Calculated mean nearest-neighbour distance and density for crystals of space group P-62m

Below are 19 crystals of space group P-62m with their mean nearest-neighbour distance and density, each calculated with PET-MAD-S 1.6 using UPET 0.3.1.

| crystal | mean nearest-neighbour distance (Å) | density (g/cm³) |
|---|---|---|
| Ta2WN3 | 2.05 | 14.52 |
| TaN | 2.08 | 14.13 |
| ScTa5 | 2.94 | 13.79 |
| TaC | 2.14 | 13.15 |
| ZrHf5N6 | 2.26 | 12.74 |
| TaNb2N3 | 2.22 | 10.38 |
| LaInRh | 2.92 | 8.54 |
| Mo2Si | 2.53 | 8.36 |
| NbCrGe | 2.52 | 8.24 |
| NbN | 2.08 | 7.73 |
| Nb2VN3 | 2.16 | 7.57 |
| Hf3P2S3 | 2.56 | 7.42 |
| ZrO | 2.18 | 6.86 |
| YAlPd | 2.78 | 6.13 |
| Zr2Si | 2.79 | 5.86 |
| Ge5C | 2.09 | 5.58 |
| Sc6CoTe2 | 2.84 | 4.99 |
| Rb5NaSe3 | 3.15 | 3.12 |
| CaBPF10 | 1.59 | 2.91 |

- The highest density belongs to Ta2WN3, the lowest to CaBPF10.
- No clear trend links density and mean nearest-neighbour distance across these crystals.
- Mean density: 13.19 g/cm³ for the 5 crystals that contain tantalum, 6.86 g/cm³ for the rest.